**Table of maximum zone-centre phonon frequency without LO shift, mean nearest-neighbour distance and band gap for crystals that contain zirconium**

Values of maximum zone-centre phonon frequency without LO shift, mean nearest-neighbour distance and band gap for 10 crystals that contain zirconium follow. They were calculated with PBE in the unnamed code.

```
crystal              max. phonon at Γ, no LO shift (cm⁻¹)  mean nearest-neighbour distance (Å)  band gap (eV)
ZrHfCN (Pmn2_1)                                       681                                 2.30            0.0
CaZrAg2Pb2 (P-62m)                                    203                                 2.96            0.0
ZrRuPb2O6 (P4/mmm)                                    696                                 2.18            0.0
ZrTi3S8 (Cmmm)                                        385                                 2.39            0.0
Zr2Au (I4/mmm)                                        208                                 3.00            0.0
ZrGe3O8 (P2/m)                                        772                                 1.94            1.2
ZrHfGe2O6 (P4/mmm)                                    780                                 2.23            1.4
CaZr2SnO6 (P4/mmm)                                    759                                 2.24            2.6
SrZr3Pb2O9 (P4/mmm)                                   732                                 2.26            2.7
SrCaZr2O6 (Pmm2)                                      738                                 2.14            3.4
```

- In most cases a crystal with a higher maximum zone-centre phonon frequency without LO shift also has a larger band gap.
- ZrGe3O8 is an exception: its maximum zone-centre phonon frequency without LO shift is higher than that of SrZr3Pb2O9 (772 cm⁻¹ against 732 cm⁻¹), yet its band gap is smaller (1.2 eV against 2.7 eV).
- Another exception: ZrHfGe2O6 exceeds SrCaZr2O6 in maximum zone-centre phonon frequency without LO shift (780 cm⁻¹ against 738 cm⁻¹), while its band gap of 1.4 eV is smaller than the 3.4 eV of SrCaZr2O6.
- ZrGe3O8 and CaZr2SnO6 have nearly the same maximum zone-centre phonon frequency without LO shift (772 cm⁻¹ and 759 cm⁻¹) but a clearly different band gap (1.2 eV and 2.6 eV).
- For the 6 crystals that contain oxygen, the band gap averages 1.9 eV. The remaining crystals average 0.0 eV.